Ionisation energy and electron affinity across a set of films with (11-20) faces

For 12 films with (11-20) faces, the table gives the ionisation energy and electron affinity obtained from r2SCAN calculations in VASP 6.6.1. Before these calculations, all structures were relaxed with PBEsol.

\begin{tabular}{lrrrr}
\hline
crystal & crystal structure & film & ionisation energy (eV) & electron affinity (eV) \\
\hline
Zn3CdHgS5(11-20) & R3m & 3.9 Å & 6.2 & 3.687 \\
MgCd3Te2S2(11-20) & R3m & 8.7 Å & 5.8 & 3.849 \\
AlAs(11-20) & wurtzite & 12.0 Å & 5.7 & 3.784 \\
Al4SbAs2P(11-20) & R3m & 8.1 Å & 5.4 & 4.253 \\
Al3AsP2(11-20) & P3m1 & 3.9 Å & 6.2 & 3.693 \\
CaAlAs(11-20) & P3m1 & 7.9 Å & 3.3 & 2.856 \\
Pb2SeS(11-20) & R-3m & 10.6 Å & 4.5 & 4.248 \\
Ge3TeSeS(11-20) & P3m1 & 9.9 Å & 4.8 & 4.136 \\
LiGaS2(11-20) & P3m1 & 15.2 Å & 6.1 & 4.204 \\
LaAlH6(11-20) & R-3m & 9.7 Å & 5.5 & 2.961 \\
LuScNi2Sb2(11-20) & R3m & 8.6 Å & 3.7 & 3.616 \\
HgSe(11-20) & wurtzite & 10.9 Å & 5.6 & 4.786 \\
\hline
\end{tabular}

The electron affinity ranges from 2.856 eV for CaAlAs(11-20) to 4.786 eV for HgSe(11-20). The electron affinity gives no clear indication of the ionisation energy here. Pb2SeS(11-20) and LiGaS2(11-20) have nearly the same electron affinity (4.248 eV and 4.204 eV) but clearly different ionisation energies: 4.5 eV and 6.1 eV. Averaged over the 3 crystals that contain selenium, the electron affinity comes to 4.390 eV. For the others the mean is 3.656 eV.